## Crystals of space group P4/mmm: calculated net spin moments per atom

The table lists the net spin moments per atom of 16 crystals of space group P4/mmm, calculated with LDA in FLEUR MaX-R8.1. Before these calculations, all structures were relaxed with PBEsol. Mean atomic masses were determined from the formulas and are not computed results.

```
crystal    mean atomic mass (u)  net moment per atom (μB)
Fe9CoPd2                     65                     2.121
Fe4Co3Ni                     57                     2.036
Fe4Co3Pd                     63                     2.015
Fe4Co3Pt                     74                     2.000
FeCo6Pt                      76                     1.493
Fe5Co2Ni3                    57                     1.352
Co9Ni2Pt                     70                     1.335
Fe2Ni5Pt                     75                     1.150
TiCrN2                       32                     0.543
VAl2Ge                       44                     0.250
TiAlCo2                      48                     0.000
FePt3                       160                     0.000
YVAs2                        72                     0.000
VZn2Ge                       64                     0.000
TiNbSn2O6                    47                     0.000
Al2CoCu                      44                     0.000
```

Sorting the crystals by net spin moment per atom does not produce any clear ordering in mean atomic mass. Separating the 8 crystals that contain iron from the others gives mean net spin moment per atom values of 1.521 μB and 0.266 μB, respectively.